# Crystals of space group Cm compared by formation energy and Young's modulus

Calculated values of formation energy and Young's modulus are tabulated for 7 crystals of space group Cm. The method is MACE-MPA-0 and the program MACE.

| crystal | formation energy (eV/atom) | Young's modulus (GPa) |
|---|---|---|
| VW2SiGe5 | -0.0965 | 304.00 |
| Mg6ZnCdO8 | -2.3995 | 108.78 |
| AlIn2AsP2 | -0.3314 | 79.44 |
| Si3Ge3Sn2 | 0.0654 | 76.48 |
| GaIn5SbAs5 | -0.2273 | 57.50 |
| Mg5HgTeSe4S | -1.0290 | 42.17 |
| GeSnS2 | -0.2961 | 37.67 |

The highest formation energy belongs to Si3Ge3Sn2 (0.0654 eV/atom) and the lowest to Mg6ZnCdO8 (-2.3995 eV/atom). No consistent trend connects the Young's modulus with the formation energy in the table. Averaged over the 3 crystals that contain germanium, the formation energy is -0.1091 eV/atom, against -0.9968 eV/atom for the rest.